Results for crystals that contain tantalum: density, minimum optical phonon frequency, maximum zone-centre phonon frequency without LO shift and mean nearest-neighbour distance

The table lists the density, minimum optical phonon frequency, maximum zone-centre phonon frequency without LO shift and mean nearest-neighbour distance of 10 crystals that contain tantalum. All values come from calculations with MACE-MPA-0 in MACE.

| crystal | structure | density (g/cm³) | min. optical phonon at Γ (cm⁻¹) | max. phonon at Γ, no LO shift (cm⁻¹) | mean nearest-neighbour distance (Å) |
|---|---|---|---|---|---|
| TaBi2PO8 | Cm | 8.283 | -480.76 | 887.27 | 1.882 |
| LaTaGe2O8 | I-4m2 | 6.319 | 83.62 | 835.54 | 1.858 |
| La2YTaO7 | Cmmm | 6.628 | -111.90 | 695.66 | 2.165 |
| Ta2Nb2SiC3 | R3m | 9.971 | 72.44 | 612.33 | 2.265 |
| Ta3Mo2C5 | Immm | 12.030 | -90.87 | 605.12 | 2.213 |
| ZrTaAlC | P-6m2 | 8.241 | 57.25 | 507.99 | 2.389 |
| BaTa2PbO6 | P4/mmm | 9.538 | 51.66 | 497.43 | 2.219 |
| Ta3Pt3SiGe2 | P-6 | 15.086 | 44.67 | 400.77 | 2.505 |
| Ti2TaAl3 | Pmmm | 6.080 | 67.02 | 291.55 | 2.793 |
| Ta4NiRu | I422 | 14.937 | 49.62 | 227.08 | 2.624 |

No crystal here exceeds TaBi2PO8 in maximum zone-centre phonon frequency without LO shift (887.27 cm⁻¹), and none falls below Ta4NiRu (227.08 cm⁻¹). As a rule, the mean nearest-neighbour distance is smaller where the maximum zone-centre phonon frequency without LO shift is higher, with some exceptions. Compared with LaTaGe2O8, TaBi2PO8 has a higher maximum zone-centre phonon frequency without LO shift (887.27 cm⁻¹ against 835.54 cm⁻¹) and still a mean nearest-neighbour distance that is larger (1.882 Å against 1.858 Å). Among the crystals that contain oxygen, 4 in number, the maximum zone-centre phonon frequency without LO shift averages 728.98 cm⁻¹. Among the rest it averages 440.81 cm⁻¹.

Read each negative frequency in the table as an imaginary one. It signals that the structure is unstable in its present form.